This table lists 19 crystals of space group P3m1 that contain ruthenium with their volume per atom and formation energy. All values were calculated with PET-OMat-S in UPET 0.3.1.

| crystal | volume per atom (Å³) | formation energy (eV/atom) |
|---|---|---|
| TiNbRuN3 | 10.24 | -0.71 |
| Ta2CrRuN4 | 12.27 | -0.46 |
| Al4Ni3Cu2Ru | 13.86 | -0.30 |
| Cr3RuCN3 | 8.68 | -0.22 |
| TiRu2MoN4 | 10.25 | -0.18 |
| FeCoRuGe | 12.73 | -0.14 |
| TaNbRu9W | 14.67 | -0.11 |
| Al4Ni2Ru2Mo | 15.80 | -0.07 |
| RuRe | 14.41 | -0.06 |
| Rh3Ru7 | 13.86 | -0.01 |
| Ni2Ir3Ru | 13.39 | 0.05 |
| NiIrRu | 13.24 | 0.07 |
| CoRh3Ru2 | 13.50 | 0.07 |
| Co3Ni2Ru | 11.47 | 0.09 |
| Co2RhRu | 12.59 | 0.09 |
| TiRu3CN3 | 10.54 | 0.14 |
| NiRu | 12.51 | 0.15 |
| Co3RhRu2 | 12.56 | 0.16 |
| CoNiRu | 12.03 | 0.16 |

Knowing the volume per atom of a crystal here says little about its formation energy. Ta2CrRuN4 and CoNiRu have nearly the same volume per atom (12.27 Å³ and 12.03 Å³) but clearly different formation energy: -0.46 eV/atom against 0.16 eV/atom. Of the entries, 5 contain nitrogen. Their mean volume per atom is 10.40 Å³, while the remaining crystals average 13.33 Å³. Some of these crystals exist only on paper. The calculations do not tell whether all of them can be made.